### Density of states near the Fermi level and work function for films with (100) faces that contain germanium

For 10 films with (100) faces that contain germanium, the density of states near the Fermi level and work function were calculated with PBE in GPAW 26.7.0. The values are given below. The crystal structures had been relaxed beforehand with PBEsol.

```
crystal           crystal structure                     film  DOS within 0.2 eV of the Fermi level (states/eV per atom)  work function (eV)
Ge5Te2O8(100)                     –  11 Å, Te at the surface                                                      0.224                5.06
PdPtSiGe(100)                Pmn2_1                    7.1 Å                                                      0.391                4.72
NiGe(100)                      Pnma                   10.6 Å                                                      0.437                4.64
Pd2SiGe(100)                 Pmn2_1                    5.2 Å                                                      0.383                4.59
CoNiSiGe(100)                  P2_1                   13.5 Å                                                      0.526                4.59
Ta2Pt6Si3Ge(100)                  –   7 Å, Ta at the surface                                                      0.451                4.58
W5Si5Ge3Sn2(100)                  –   8 Å, Sn at the surface                                                      0.530                4.56
NiPdGe2(100)                 Pmn2_1                    7.0 Å                                                      0.461                4.51
Mn2SiGe(100)                   P2_1                    4.6 Å                                                      0.661                4.36
GeSn(100)                      C2/m                   16.1 Å                                                      0.449                4.19
```

The highest density of states near the Fermi level in the table is found for Mn2SiGe(100) (0.661 states/eV per atom), the lowest for Ge5Te2O8(100) (0.224 states/eV per atom). A higher density of states near the Fermi level tends to go with a smaller work function, though not in every case. An exception is CoNiSiGe(100): its density of states near the Fermi level is higher than that of GeSn(100) (0.526 states/eV per atom against 0.449 states/eV per atom), yet its work function is larger (4.59 eV against 4.19 eV).